We calculated the band gaps of 17 crystals that contain oxygen with HSE03, using the unnamed plane-wave code. The results are listed below. All structures had been relaxed beforehand with PBEsol. Unlike the other columns, the mean atomic mass is fixed by the formula alone.

| crystal | band gap (eV) | mean atomic mass (u) |
|---|---|---|
| ZrGeO4 (Cmmm) | 2.824 | 38.0 |
| PbSO4 (Pmn2_1) | 5.271 | 50.5 |
| Ce3SnO8 (C2/m) | 3.071 | 55.6 |
| MgMnC2O6 (R-3) | 5.084 | 19.9 |
| ZrSeO (half-Heusler) | 1.755 | 62.1 |
| WSnO5 (Amm2) | 1.008 | 54.6 |
| TiGeO4 (Cmmm) | 2.649 | 30.7 |
| ZrHf3O8 (Pmm2) | 5.886 | 62.9 |
| MgZnBi4O12 (Pm) | 0.785 | 62.1 |
| BaSnO3 (cubic perovskite) | 2.373 | 60.8 |
| NbVRu2O8 (Immm) | 0.000 | 39.5 |
| SnO2 (rutile) | 2.510 | 50.2 |
| MgO (rock salt) | 6.253 | 20.2 |
| NbO2 (rutile) | 0.000 | 41.6 |
| TaAlO4 (C2/c) | 4.699 | 45.3 |
| La2AlBiO6 (P4/mmm) | 0.000 | 61.0 |
| La2LuAlO6 (Pm) | 4.536 | 57.6 |

Sorting the rows by mean atomic mass leaves the band gap without any recognisable pattern.